This table covers 7 crystals with the Heusler structure that contain ruthenium. Their elastic constant C11, lattice parameter a and Debye temperature were calculated with PBEsol using VASP.

| crystal | C11 (GPa) | a (Å) | elastic Debye temperature (K) |
|---|---|---|---|
| Al2CoRu | 344.26 | 5.81 | 583.9 |
| Al2RhRu | 390.21 | 5.94 | 553.9 |
| Ga2RhRu | 362.88 | 5.98 | 441.1 |
| TaAlRu2 | 461.48 | 6.12 | 471.6 |
| TaGaRu2 | 431.95 | 6.13 | 428.9 |
| MnRu2Sn | 311.58 | 6.15 | 412.9 |
| HfRu2Sn | 377.76 | 6.37 | 397.1 |

A larger lattice parameter a goes, on the whole, with a lower Debye temperature. Compared with Ga2RhRu, TaAlRu2 has a larger lattice parameter a, 6.12 Å against 5.98 Å. Even so, its Debye temperature of 471.6 K is higher than that of Ga2RhRu, 441.1 K.